Here we look at 8 crystals that contain chromium. Their volume per atom and density were calculated in VASP with PBE, and the table below shows the results. The mean atomic mass in the table is not a result of the calculations, since it follows directly from the chemical formula.

```
crystal,structure,volume per atom (Å³),mean atomic mass (u),density (g/cm³)
NbCrCl,P4/mmm,21.58,60.12,4.6
Sc3Cr,Fm-3m,19.89,46.72,3.9
ScCr2,P6/mmm,16.79,49.65,4.9
CrF,P4/mmm,13.60,35.50,4.3
Cr3W,Cu3Au type,13.10,84.96,10.8
CrMo2Si6,Immm,13.07,45.82,5.8
CrSiB3,P-6m2,10.53,22.50,3.5
CrC2,I4/mmm,7.41,25.34,5.7
```

On the whole, the volume per atom rises along with the mean atomic mass: where the mean atomic mass is higher, the volume per atom is usually larger too. You can see an exception in Cr3W and Sc3Cr: Cr3W has the higher mean atomic mass of the two, 84.96 u compared with 46.72 u, and still its volume per atom (13.10 Å³) is smaller than that of Sc3Cr (19.89 Å³). In mean atomic mass, Sc3Cr and CrMo2Si6 hardly differ (46.72 u against 45.82 u). In volume per atom, however, they do: 19.89 Å³ for Sc3Cr, 13.07 Å³ for CrMo2Si6. Volumes calculated with PBE are usually slightly larger than measured, which makes the densities slightly too low.